Using GPAW 26.7.0 at the WC level, the mean nearest-neighbour distance and band gap were worked out for 9 crystals that contain arsenic, as the table shows.

```
crystal,mean nearest-neighbour distance (Å),band gap (eV)
RuAs2 (Pnnm),2.4389,0.42
ZnSnAs2 (I-42d),2.4938,0.00
In3As2P (P3m1),2.5864,0.00
Ga6AsP5 (P3m1),2.3828,0.95
Al3As2P (Cc),2.4023,1.34
Cd2AsCl (R3m),2.5940,0.00
Al2BAsP2 (I-4m2),2.2310,0.58
Ga3As2P (P3m1),2.4169,0.66
ScAlAs2 (P4/mmm),2.6632,0.00
```

Among these crystals, ScAlAs2 had the largest mean nearest-neighbour distance, at 2.6632 Å, and Al2BAsP2 the smallest, at 2.2310 Å. Crystals with a larger band gap mostly had a smaller mean nearest-neighbour distance. One exception was Al3As2P compared with Al2BAsP2. Its band gap was larger, at 1.34 eV versus 0.58 eV, but its mean nearest-neighbour distance, at 2.4023 Å, was larger than the 2.2310 Å of Al2BAsP2.